**Volume per atom and density computed for crystals that contain silicon**

We calculated the volume per atom and density of 10 crystals that contain silicon with LDA, using VASP 6.6.1. The results are listed below. Mean atomic masses need no calculation of the kind above. They are read off the chemical formula.

| crystal | structure | mean atomic mass (u) | volume per atom (Å³) | density (g/cm³) |
|---|---|---|---|---|
| Sr2Si | Pnma | 67.8 | 30.840 | 3.649 |
| Ir3RuSi3Ge | R3 | 104.3 | 13.277 | 13.048 |
| Ba2HfSi2O8 | P4bm | 49.0 | 14.597 | 5.577 |
| TiWSi | Cmcm | 86.6 | 14.544 | 9.887 |
| NaSiSn | P4/nmm | 56.6 | 25.382 | 3.703 |
| NiPdPt2Si4 | Pm | 83.5 | 13.877 | 9.986 |
| SiGeO4 | I4_1/amd | 27.5 | 9.169 | 4.972 |
| Zr3HfSi4 | Pmma | 70.6 | 17.068 | 6.865 |
| PtWSi | Cmcm | 135.7 | 14.481 | 15.557 |
| ZrSiO4 | Amm2 | 30.6 | 23.030 | 2.203 |

Compared pair by pair, the crystal whose volume per atom is larger usually has the lower density. TiWSi and SiGeO4 run counter to this tendency. The volume per atom of TiWSi (14.544 Å³) exceeds that of SiGeO4 (9.169 Å³), whereas the density of TiWSi (9.887 g/cm³) is higher than that of SiGeO4 (4.972 g/cm³).

TiWSi is denser than SiGeO4 even though its atoms take up more room. The reason is the heavier atoms of TiWSi, with a mean atomic mass of 86.6 u against 27.5 u. The volume per atom hardly separates TiWSi (14.544 Å³) from PtWSi (14.481 Å³). Their densities, 9.887 g/cm³ and 15.557 g/cm³, are clearly apart. The volume per atom ranges from 9.169 Å³ for SiGeO4 to 30.840 Å³ for Sr2Si.